Calculated Poisson's ratio and band gap for crystals of space group Cm that contain selenium

This table contains 9 crystals of space group Cm that contain selenium with their Poisson's ratio and band gap, calculated with PBEsol in VASP 6.6.1. Mean atomic mass is derived from the formula, not from the calculations.

```
crystal,mean atomic mass (u),Poisson's ratio,band gap (eV)
Ga4Te2SeS3,71,0.214,1.82
KPH2SeO3,25,0.245,3.86
Tl2Bi2Te3Se,161,0.259,0.20
CsRbTeSe4,95,0.267,0.79
Zn5SeS4,53,0.308,1.81
Al2GaCd3As3Se3,77,0.310,0.77
ZnCd3Se4,90,0.358,0.59
Mg2TeSe,64,0.362,1.99
Na2CdSnSe3S,68,0.423,0.82
```

Among the crystals listed, Poisson's ratio is highest for Na2CdSnSe3S and lowest for Ga4Te2SeS3, with 0.423 and 0.214 respectively. No clear dependence of band gap on Poisson's ratio is apparent in these data. Crystals that contain cadmium (3 entries) have a mean Poisson's ratio of 0.364, the others one of 0.276.